The substitution energy and distance to the site's neighbours listed here for 10 antimony-doped crystals are calculated values. We obtained them with PET-OMAD-S in UPET 0.3.1.

```
crystal      crystal structure                      defect  substitution energy (eV)  mean distance to neighbours (Å)
SnPbTeSe                   R3m  Sb-doped, cell of 28 atoms                      0.84                           3.0716
Mg5CdTe6                    C2  Sb-doped, cell of 36 atoms                      1.74                           3.0306
HgSn2Pb3Se6                P-1  Sb-doped, cell of 36 atoms                      0.67                           2.9159
Si                    I4_1/amd  Sb-doped, cell of 48 atoms                      0.79                           2.7445
Mo3Si5Ge                  Fmm2  Sb-doped, cell of 27 atoms                      2.12                           2.7047
Ge3Sn                     P3m1  Sb-doped, cell of 36 atoms                      0.31                           2.6959
Ge7Sn                      R3m  Sb-doped, cell of 32 atoms                      0.53                           2.6591
Al5GaAs6                  Pmm2  Sb-doped, cell of 24 atoms                      0.66                           2.5998
MoSn3S8                   R-3m  Sb-doped, cell of 24 atoms                      0.29                           2.5612
CoSnO2                    R-3m  Sb-doped, cell of 28 atoms                      0.49                           2.2336
```

Across the table, a larger distance to the site's neighbours tends to go with a higher substitution energy. Sb-doped SnPbTeSe and Sb-doped Mo3Si5Ge go against this tendency. Sb-doped SnPbTeSe has the larger distance to the site's neighbours of the two (3.0716 Å against 2.7047 Å), yet its substitution energy (0.84 eV) is lower than that of Sb-doped Mo3Si5Ge (2.12 eV). A nearly equal distance to the site's neighbours does not mean a similar substitution energy. Sb-doped Mo3Si5Ge has 2.7047 Å and 2.12 eV, Sb-doped Ge3Sn has 2.6959 Å and 0.31 eV.